Quantum ESPRESSO calculations with PBEsol give the volume per atom, density of states near the Fermi level and density of the 13 crystals that contain mercury listed here. Mean atomic masses are taken from the formulas rather than computed.

| crystal | structure | volume per atom (Å³) | DOS within 0.2 eV of the Fermi level (states/eV per atom) | density (g/cm³) | mean atomic mass (u) |
|---|---|---|---|---|---|
| Hg2PBr | R3m | 29.24 | 0.1 | 7.27 | 128.01 |
| MnHgSe2 | P3m1 | 26.54 | 0.1 | 6.47 | 103.37 |
| LaHg2 | P6/mmm | 25.26 | 0.7 | 11.84 | 180.03 |
| AuHg2 | P4/mmm | 23.64 | 0.2 | 14.01 | 199.38 |
| ZnHg2TeSe2 | Immm | 22.74 | 0.5 | 9.16 | 125.35 |
| HgPtTeSe | P4/mmm | 21.83 | 0.5 | 11.45 | 150.56 |
| Hg2Pt | P4/mmm | 21.73 | 0.3 | 15.19 | 198.75 |
| MgHg2AsP | P3m1 | 21.39 | 0.3 | 8.25 | 106.28 |
| Sc6AlHgC2 | P4/mmm | 17.89 | 0.7 | 4.84 | 52.13 |
| HgO | R3m | 17.27 | 0.1 | 10.41 | 108.29 |
| La2HgGeO6 | P4/mmm | 13.54 | 0.2 | 7.94 | 64.70 |
| Mn2Ni4HgSi | R-3m | 12.16 | 0.6 | 9.78 | 71.67 |
| Mg3Hg2O5 | Immm | 11.69 | 0.1 | 7.87 | 55.41 |

Where the density is higher, the mean atomic mass is usually higher too. The trend does not hold for Mn2Ni4HgSi and Hg2PBr: with a higher density (9.78 g/cm³ against 7.27 g/cm³), Mn2Ni4HgSi has a lower mean atomic mass (71.67 u against 128.01 u). Hg2PBr is less dense than Mn2Ni4HgSi despite its heavier atoms, because they take up more room (29.24 Å³ against 12.16 Å³ per atom). The density is highest for Hg2Pt, at 15.19 g/cm³, and lowest for Sc6AlHgC2, at 4.84 g/cm³.

Calculations of this kind cannot confirm that every crystal here can be made. Some exist only on paper.